## Crystals with the wurtzite structure: volume per atom and density

We calculated the volume per atom and density of 10 crystals with the wurtzite structure. The method was r2SCAN. The calculations ran in VASP 6.6.1. The mean atomic mass is not a result of the calculations. It follows from the formula.

```
crystal  volume per atom (Å³)  mean atomic mass (u)  density (g/cm³)
TaN                     13.00                 97.48            12.45
CuF                     11.31                 41.27             6.06
AlAs                    22.89                 50.95             3.70
SiN                      9.67                 21.05             3.61
AgI                     35.44                117.39             5.50
LiF                      9.75                 12.97             2.21
HgTe                    35.65                164.09             7.64
CdS                     25.50                 72.23             4.70
BBi                     20.63                109.89             8.85
PbS                     32.42                119.63             6.13
```

HgTe has the largest volume per atom, with 35.65 Å³. SiN has the smallest, with 9.67 Å³. As a rule, a higher mean atomic mass goes with a larger volume per atom in this table. Compare TaN with AlAs. TaN has a mean atomic mass of 97.48 u, AlAs one of 50.95 u. Still, TaN has a smaller volume per atom, with 13.00 Å³ against 22.89 Å³.